### Crystals of space group P3m1 that contain tellurium: net spin moment per atom and lattice parameter a

The table lists net spin moment per atom and lattice parameter a for 13 crystals of space group P3m1 that contain tellurium. All values were calculated with rVV10 in the unnamed code.

| crystal | net moment per atom (μB) | a (Å) |
|---|---|---|
| V2Ge2Te5 | 0.5 | 4.05 |
| V2TeSe2S | 0.3 | 3.46 |
| V3WTe4S4 | 0.2 | 3.38 |
| V3WTe4Se4 | 0.2 | 3.50 |
| VMoTe3S | 0.2 | 3.51 |
| Re3WTe6Se2 | 0.1 | 3.62 |
| Re3WTe3Se5 | 0.1 | 3.49 |
| ReWTe2Se2 | 0.1 | 3.51 |
| TaVSn2TeSeS6 | 0.1 | 3.63 |
| Re2TeSeS2 | 0.1 | 3.39 |
| Re2TeSe2S | 0.1 | 3.38 |
| Re2TeS3 | 0.1 | 3.31 |
| TaReTeSe3 | 0.0 | 3.52 |

Of all entries, V2Ge2Te5 shows the largest lattice parameter a (4.05 Å) and Re2TeS3 the smallest (3.31 Å). Here the net spin moment per atom varies without a clear connection to the lattice parameter a. Some of these crystals exist only on paper. Calculations like these cannot tell which of them can be made.